### Calculated electron affinity and effective hole mass of sheets that contain selenium

The electron affinity and effective hole mass of 11 sheets that contain selenium were calculated with LDA in CP2K, and the results are collected in the following table.

```
crystal            form  electron affinity (eV)  hole mass (mₑ)
Ge8Te5Se3  single layer                   3.550             0.1
Ge4TeSe3   single layer                   3.525             0.1
Sc2TeSeS   single layer                   4.894             0.2
Zr2Se3S    single layer                   5.460             0.2
Sb2Te2Se       2 layers                   4.650             0.2
InBiTe2Se  single layer                   5.182             0.2
BiSbTeSe2      2 layers                   4.909             0.3
MoSe2          5 layers                   4.186             0.8
SnSe2          3 layers                   5.410             0.9
In2TeSe        2 layers                   4.497             1.5
GaSe           3 layers                   4.061             1.8
```

For Zr2Se3S and SnSe2, the electron affinity is almost the same (5.460 eV versus 5.410 eV), whereas the effective hole mass differs clearly (0.2 mₑ versus 0.9 mₑ). Neither a rising nor a falling trend of the effective hole mass with the electron affinity can be identified in these data. Among the entries, 7 crystals contain tellurium. Their mean effective hole mass is 0.4 mₑ, against 0.9 mₑ for the rest of the table.